Using SevenNet-0 in SevenNet, we computed the elastic constant C44 and elastic constant C11 of 12 crystals that contain hydrogen. The table summarizes these results.

```
crystal,structure,C44 (GPa),C11 (GPa)
K4HBr3,P4/mmm,6.5,24.7
K2CdH4,I4/mmm,14.8,33.3
CsKPbH6O6,R3,11.3,34.2
BaInH3,cubic perovskite,2.8,43.7
Al3GaH12,R-3m,17.2,56.8
NaH6SO6F,R3,15.2,67.9
BaCaFeH6,F-43m,9.1,71.2
TiSnH6,Fm-3m,4.5,99.6
CuH,wurtzite,3.3,107.4
LaH2F,P6/mmm,4.9,111.8
BaAlGaH2O3,P-62c,46.4,125.0
ThCu2H2,P6/mmm,29.7,176.6
```

In this set, the elastic constant C44 does not follow the elastic constant C11 in any clear way. Averaged over the 3 crystals that contain potassium, the elastic constant C11 is 30.7 GPa. The other crystals give a mean of 95.6 GPa. At 176.6 GPa, ThCu2H2 shows the highest elastic constant C11 of the set. K4HBr3 shows the lowest, with 24.7 GPa.